## Lattice parameter a, band gap and density of crystals with the zinc-blende structure

The values of lattice parameter a, band gap and density shown here for 14 crystals with the zinc-blende structure were obtained from calculations with vdW-DF-C09, run in SIESTA.

| crystal | a (Å) | band gap (eV) | density (g/cm³) |
|---|---|---|---|
| SiC | 4.390 | 1.3 | 3.147 |
| AlN | 4.397 | 3.2 | 3.203 |
| MoC | 4.667 | 0.0 | 7.056 |
| TiC | 4.702 | 0.4 | 3.825 |
| TaC | 4.801 | 0.0 | 11.579 |
| BeSe | 5.166 | 3.1 | 4.238 |
| GaP | 5.494 | 1.6 | 4.034 |
| InP | 5.922 | 0.5 | 4.662 |
| SiSn | 6.047 | 0.5 | 4.410 |
| ZnTe | 6.142 | 1.2 | 5.532 |
| HgSe | 6.209 | 0.0 | 7.757 |
| GaBi | 6.389 | 0.0 | 7.099 |
| CdTe | 6.513 | 0.7 | 5.769 |
| InSb | 6.562 | 0.0 | 5.561 |

There is a general tendency for a higher density to go with a smaller band gap. The tendency does not hold for ZnTe and TiC. Although the density of ZnTe is higher (5.532 g/cm³ compared with 3.825 g/cm³), its band gap of 1.2 eV is larger than the 0.4 eV of TiC.